The table lists the mean nearest-neighbour distance and effective electron mass of 12 crystals of three elements, calculated with rev-vdW-DF2 in VASP 6.6.1. The mean atomic mass is not a calculated result but follows directly from the chemical formula.

```
crystal   structure  mean nearest-neighbour distance (Å)  electron mass (mₑ)  mean atomic mass (u)
Al3B5N8        Pmm2                               1.5147               0.682                    15
MgSiO3          R3m                               1.8450               0.295                    20
ScBN2          Pmm2                               1.5923               0.531                    21
Cd2SO4         P2/c                               1.7298               0.352                    46
WMoO6        P2_1/m                               1.7877               0.510                    47
ZnSn3O4         R3m                               2.1530               0.642                    61
BiFeO3         P4mm                               1.9926               1.723                    63
GeSnS2       P2_1/c                               2.5107               0.279                    64
ZrPt2S6       P-31m                               2.4334               0.923                    75
AuBiF4         Cmmm                               2.2994               0.667                    80
Sb4Se3S3     Pmc2_1                               2.6330               0.388                    82
W2TeSe3        P3m1                               2.5814               0.479                   122
```

Within this set of crystals, the effective electron mass cannot be inferred from the mean nearest-neighbour distance, since no clear connection between the two is present. Among the listed crystals, the effective electron mass of BiFeO3 is largest and that of GeSnS2 is smallest, with 1.723 mₑ and 0.279 mₑ respectively.